The following table gives calculated values for the maximum zone-centre phonon frequency without LO shift and volume per atom of 11 crystals that contain aluminium. All values come from SevenNet-0 calculations performed in SevenNet 0.13.0.

```
crystal	max. phonon at Γ, no LO shift (cm⁻¹)	volume per atom (Å³)
Sc2Al2GaAs5 (Imm2)	298.9	25.39
Al4SbAs3 (R3m)	328.5	25.01
AlCuAg (half-Heusler)	226.3	17.46
AlCoRh (Pmmm)	395.7	16.13
Al2PtIr (P4/mmm)	388.3	14.22
Al4NiIr2Ru (Cmmm)	387.9	13.31
NbAlFe2 (Heusler)	304.5	13.00
AlGaInN3 (I4mm)	650.6	11.28
YV2AlO8 (I-4)	812.9	11.03
Al3In2N5 (Immm)	630.8	10.60
ScAlO3 (Imma)	752.0	9.79
```

The volume per atom ranges from 9.79 Å³ for ScAlO3 to 25.39 Å³ for Sc2Al2GaAs5. As a rule, those crystals whose maximum zone-centre phonon frequency without LO shift is higher have a volume per atom that is smaller. Not every pair follows the trend. AlCoRh, whose maximum zone-centre phonon frequency without LO shift is higher than that of NbAlFe2 (395.7 cm⁻¹ versus 304.5 cm⁻¹), has a volume per atom of 16.13 Å³, which is larger than the 13.00 Å³ found for NbAlFe2. With maximum zone-centre phonon frequencies without LO shift of 298.9 cm⁻¹ and 304.5 cm⁻¹, Sc2Al2GaAs5 and NbAlFe2 are almost alike in this respect, whereas their volumes per atom, 25.39 Å³ and 13.00 Å³, are clearly apart.